Minimum optical phonon frequency and maximum zone-centre phonon frequency without LO shift of crystals of space group Amm2 from calculation

Calculations with MACE-MPA-0 in MACE supplied the minimum optical phonon frequency and maximum zone-centre phonon frequency without LO shift shown here for 9 crystals of space group Amm2. Mean atomic mass is not a calculated result but follows from the chemical formula.

```
crystal	mean atomic mass (u)	min. optical phonon at Γ (cm⁻¹)	max. phonon at Γ, no LO shift (cm⁻¹)
KLaTi2O6	37.0	58	739.5
ZrTiSn2O6	47.3	-83	644.3
Li4Ru3MoP4	45.9	69	424.9
KYHf2S6	67.7	-67	405.7
Zn3Ni10Si3	54.2	72	387.2
Al4SbAs3	56.8	61	334.6
BaCaMg2Zn2	59.5	36	241.1
In2Ni2CuAg	86.4	37	224.7
La2CdSi	104.6	55	195.6
```

KLaTi2O6 has the highest maximum zone-centre phonon frequency without LO shift in the table, at 739.5 cm⁻¹, and La2CdSi the lowest, at 195.6 cm⁻¹. As a rule, though not always, the entries with a higher maximum zone-centre phonon frequency without LO shift show a lower mean atomic mass. Consider KYHf2S6 and Al4SbAs3. Although the maximum zone-centre phonon frequency without LO shift of KYHf2S6 is higher (405.7 cm⁻¹ against 334.6 cm⁻¹), its mean atomic mass is higher: 67.7 u against 56.8 u. Imaginary phonon frequencies are listed here as negative numbers. Where one appears, the structure is not stable in this form.